Crystals that contain yttrium compared by formation energy and volume per atom

Here we look at 10 crystals that contain yttrium. For each one, the table gives the formation energy and volume per atom, calculated with rVV10 using the unnamed code.

<table>
<tr><th>crystal</th><th>structure</th><th>formation energy (eV/atom)</th><th>volume per atom (Å³)</th></tr>
<tr><td>Y2O3</td><td>P-3m1</td><td>−3.74</td><td>13.9</td></tr>
<tr><td>Y2Ge2O5</td><td>P-3m1</td><td>−2.33</td><td>15.1</td></tr>
<tr><td>Y2S3</td><td>P-3m1</td><td>−2.18</td><td>23.8</td></tr>
<tr><td>Y2Ge2Te5</td><td>P3m1</td><td>−0.76</td><td>32.6</td></tr>
<tr><td>YGaGe2Se5</td><td>P3m1</td><td>−0.71</td><td>24.8</td></tr>
<tr><td>YPbAsI2</td><td>P-6m2</td><td>−0.65</td><td>44.7</td></tr>
<tr><td>YPbSbI2</td><td>P-6m2</td><td>−0.44</td><td>50.7</td></tr>
<tr><td>YGa3GeTe7</td><td>P3m1</td><td>−0.37</td><td>29.9</td></tr>
<tr><td>YAlBN3</td><td>P-3m1</td><td>−0.07</td><td>14.1</td></tr>
<tr><td>YAl2B3N6</td><td>P-6m2</td><td>0.27</td><td>12.2</td></tr>
</table>

The volume per atom runs from 12.2 Å³ for YAl2B3N6 up to 50.7 Å³ for YPbSbI2. In this table, the formation energy and the volume per atom are not related in any clear way.

A word of caution: whether all of these crystals can be made is not something these calculations can show. Some of them are only on paper.